**Net spin moment per atom and work function of films that contain arsenic, calculated values**

The table below lists the net spin moment per atom and work function of 8 films that contain arsenic. I calculated all values with PBE in VASP 6.6.1. All structures were first relaxed with PBEsol, and I used them as they were.

```
crystal          crystal structure                    film  net moment per atom (μB)  work function (eV)
KFe2As2(101)                I4/mmm                   3.6 Å                       0.9                4.32
MnPtAs(110)           half-Heusler                   4.2 Å                       1.4                4.41
CrPdSbAs(10-10)                  –  7 Å, As at the surface                       0.7                4.78
Mn3AsP2(100)                     –  8 Å, As at the surface                       1.0                4.65
MnAs(100)                     Pnma                   5.4 Å                       1.4                4.62
LiMnAs(100)                 P4/nmm                   3.8 Å                       1.1                3.35
RbFe2As2(101)               I4/mmm                   7.2 Å                       0.6                3.72
CsFe2As2(101)               I4/mmm                   3.6 Å                       0.9                4.02
```

I find the largest work function for CrPdSbAs(10-10) (4.78 eV) and the smallest for LiMnAs(100) (3.35 eV). Knowing the net spin moment per atom of a crystal in this table tells me little about its work function.